## Calculated transverse speed of sound and maximum atomic spin moment for crystals that contain cobalt

For this exercise we calculated the transverse speed of sound and maximum atomic spin moment of 7 crystals that contain cobalt with r2SCAN, using the unnamed plane-wave code, and collected the results in the table.

| crystal | transverse speed of sound (km/s) | max. spin moment of an atom (μB) |
|---|---|---|
| TiMnCo4Sn2 (P4/mmm) | 3.2 | 3.61 |
| FeCo2Pb (Heusler) | 2.3 | 3.20 |
| InFeCo2 (Heusler) | 2.9 | 3.06 |
| GaFeCo2 (Heusler) | 3.5 | 2.95 |
| AlFeCo2 (Heusler) | 4.0 | 2.95 |
| CoPt7 (Fm-3m) | 2.0 | 2.36 |
| TiCo2Sn (Heusler) | 3.3 | 1.25 |

Knowing the maximum atomic spin moment of a crystal here tells us little about its transverse speed of sound. Along AlFeCo2 4.0 km/s, GaFeCo2 3.5 km/s, InFeCo2 2.9 km/s, where a single element is replaced by the next one down its group, the transverse speed of sound decreases steadily. The transverse speed of sound ranges from 2.0 km/s for CoPt7 to 4.0 km/s for AlFeCo2.